For 10 crystals that contain tellurium, the extinction coefficient at 193 nm, reflectance at 589 nm, median optical transition energy and refractive index at 193 nm given below were obtained from r2SCAN (shifted to the HSE06 gap) calculations carried out in VASP 6.6.1.

```
crystal      structure  extinction coefficient at 193 nm  reflectance at 589 nm (%)  median optical transition energy (eV)  refractive index at 193 nm
Ge3Te2Se        I4/mmm                              1.26                         76                                  1.592                         1.0
Pb3Te2Se        I4/mmm                              1.17                         59                                  2.571                         1.2
InTe            I4/mcm                              2.21                         41                                  3.382                         1.1
Cu2HgGeTeS3         Cm                              1.73                         31                                  4.430                         2.1
CuTeCN          P6_3mc                              1.19                         16                                  5.873                         1.7
Ga2TeSeS            Cc                              2.09                         21                                  6.000                         2.4
Zn3Cd2TeS4         R3m                              1.86                         19                                  6.208                         2.6
Mg2Zn3TeS4         R3m                              1.85                         16                                  6.954                         2.9
Zn3Be2TeS4         R3m                              1.74                         18                                  7.201                         3.3
Bi2TeO6           Cmce                              1.24                         15                                  8.289                         2.7
```

Refractive index at 193 nm and median optical transition energy are positively correlated in this set: crystals whose refractive index at 193 nm is higher mostly have a higher median optical transition energy. Pb3Te2Se and InTe run counter to this tendency. With 1.2, Pb3Te2Se has a higher refractive index at 193 nm than InTe with 1.1, but a lower median optical transition energy: 2.571 eV compared with 3.382 eV. Among the entries, 3 crystals contain selenium. Their mean median optical transition energy is 3.388 eV, against 6.048 eV for the rest of the table. Bi2TeO6 and Ge3Te2Se mark the two ends of the median optical transition energy range, at 8.289 eV and 1.592 eV respectively.